For 9 point defects in crystals that contain barium, the table lists density of states near the Fermi level, distance to the site's neighbours and change in volume per atom as calculated at the PBEsol level in the unnamed plane-wave code.

```
crystal      crystal structure                      defect  DOS within 0.4 eV of the Fermi level (states/eV per atom)  mean distance to neighbours (Å)  change in volume (%)
BaIn9Ir2                P6/mmm  Co-doped, cell of 24 atoms                                                       0.29                           2.7219                  −1.4
Ba3Zn2Au2P4              P-3m1  Cu-doped, cell of 44 atoms                                                       0.13                           2.4958                  −0.5
BaRuO3                  P6_3mc                     8.33% F                                                       0.55                           2.1513                  −0.3
BaPdSiGe2                 I4mm  As-doped, cell of 25 atoms                                                       0.34                           2.5958                   0.0
BaHfZn2                 P4/mmm  Zr-doped, cell of 32 atoms                                                       0.64                           2.8302                   0.3
BaGa2                   P4/nmm  Cd-doped, cell of 24 atoms                                                       0.36                           2.8107                   1.1
BaCu4As2                  R-3m  Sn-doped, cell of 28 atoms                                                       0.32                           2.6420                   2.0
Ba3ZrNb2O9               P-3m1                    16.7% Bi                                                       0.18                           2.2630                   3.4
BaFeO3                P6_3/mmc   S-doped, cell of 30 atoms                                                       0.28                           2.2044                   4.0
```

I see no clear relation between change in volume per atom and distance to the site's neighbours in this table. The 3 crystals that contain oxygen have a mean change in volume per atom of 2.4 %, against 0.2 % for the others. S-doped BaFeO3 has the largest change in volume per atom in the table, at 4.0 %, and Co-doped BaIn9Ir2 the smallest, at −1.4 %.